Crystals that contain oxygen and their calculated density and static permittivity

The following data cover 9 crystals that contain oxygen. For each crystal they give the density and static permittivity, calculated with PBE in VASP.

| crystal | structure | density (g/cm³) | static relative permittivity |
|---|---|---|---|
| SiGeN2O | Cc | 3.650 | 6.88 |
| Sr2SO | R-3m | 4.144 | 18.54 |
| CsLuS2O8 | C2/m | 3.706 | 6.91 |
| AlBiO3 | R3c | 8.255 | 50.40 |
| BaNa2MgPNO8 | P3 | 3.688 | 11.53 |
| ZrTiO4 | P2/c | 4.277 | 29.57 |
| WSO6 | R-3 | 6.298 | 128.34 |
| TaAg2SbO6 | R-3 | 8.271 | 29.64 |
| YAuO2 | P6_3/mmc | 7.843 | 12.21 |

- Of the crystals listed, WSO6 has the highest static permittivity, at 128.34. The lowest static permittivity belongs to SiGeN2O, at 6.88.
- Crystals with a higher density tend to have a higher static permittivity.
- A counterexample is found in TaAg2SbO6 and WSO6. With 8.271 g/cm³ against 6.298 g/cm³, TaAg2SbO6 has the higher density. With 29.64 against 128.34, its static permittivity is still lower than that of WSO6.
- The comparison of YAuO2 with ZrTiO4 gives a further counterexample. Although YAuO2 has a higher density than ZrTiO4 (7.843 g/cm³ against 4.277 g/cm³), its static permittivity is lower (12.21 against 29.57).